**Table of band gaps: crystals of space group R3m**

Below are band gaps for 12 crystals of space group R3m. The values come from PBE+D3(BJ) calculations run in SIESTA 5.4.2. These calculations used structures already relaxed with PBE. Mean atomic mass is a property of the formula, not a result of these runs.

```
crystal	band gap (eV)	mean atomic mass (u)
AlIn4As3P2	0.2	77.3
Ga7As6P	0.4	69.2
Ga4InSb5	0.0	100.3
Cd5Se2S3	0.8	81.6
Zn4CdTeS4	0.3	63.0
Ga2In3As3P2	0.0	77.1
AlGa2B2P5	0.7	34.3
Zn5SeS4	1.7	53.4
SrCaNCl	2.3	44.3
Al2Ga3As5	0.7	63.8
BaCaNCl	1.9	56.7
Al3GaAs3P	1.2	50.8
```

Split the table into the 3 crystals that contain indium and the rest. The mean band gap is 0.1 eV in the first group and 1.1 eV in the second. Crystals with a larger band gap mostly have a lower mean atomic mass. Cd5Se2S3 and Zn4CdTeS4 go against this. Cd5Se2S3 has the larger band gap (0.8 eV against 0.3 eV), yet its mean atomic mass is higher: 81.6 u against 63.0 u.